Listed are 8 crystals of space group R3m with their degree of spin polarisation near the Fermi level and Fermi velocity, all calculated with PBEsol as implemented in GPAW 26.7.0.

```
crystal  degree of spin polarisation (%)  mean Fermi velocity (×10⁵ m/s)
CdCoTe2                             22.3                            3.15
CdCoSe2                             26.8                            2.67
CdCoS2                               4.4                            3.09
Fe2NF                               58.0                            1.78
ZnFeTe2                             77.0                            1.35
KTiSe2                              35.8                            2.19
VCrSiC                               6.1                            2.30
Ni2NF                               33.6                            1.86
```

Crystals with a higher degree of spin polarisation near the Fermi level mostly have a lower Fermi velocity, though not without exception. Compare CdCoTe2 with CdCoS2: the degree of spin polarisation near the Fermi level is 22.3 % against 4.4 %, while the Fermi velocity is 3.15 ×10⁵ m/s against 3.09 ×10⁵ m/s, so the Fermi velocity of CdCoTe2 is higher despite its higher degree of spin polarisation near the Fermi level. In CdCoS2 4.4 %, CdCoSe2 26.8 %, CdCoTe2 22.3 %, one element moves down its group, and the degree of spin polarisation near the Fermi level rises at some steps and falls at others.